Calculated band gaps of crystals that contain selenium

ABINIT was used with WC to calculate the band gaps of 8 crystals that contain selenium. The table gives the results. Relaxation of the structures was done first, with r2SCAN. Unlike the other columns, the mean atomic mass is fixed by the formula. It was not calculated.

| crystal | band gap (eV) | mean atomic mass (u) |
|---|---|---|
| BaTiSe3 (cubic perovskite) | 0.0 | 84.4 |
| HfPtSn2Se8 (C2/m) | 0.2 | 103.6 |
| AlCuSeS (Pmm2) | 1.0 | 50.4 |
| GeSe2 (I-42d) | 1.6 | 76.9 |
| Hg4Se3S (P3m1) | 0.0 | 133.9 |
| ScCuSeS (Pmm2) | 1.1 | 54.9 |
| MgMnTeSe (Pmm2) | 1.5 | 71.5 |
| GeSb2Te2Se2 (R-3m) | 0.0 | 104.2 |

Where the band gap is larger, the mean atomic mass is mostly lower. Check GeSe2 and AlCuSeS for yourself. GeSe2 has the larger band gap (1.6 eV, against 1.0 eV for AlCuSeS), yet its mean atomic mass (76.9 u) is higher than that of AlCuSeS (50.4 u).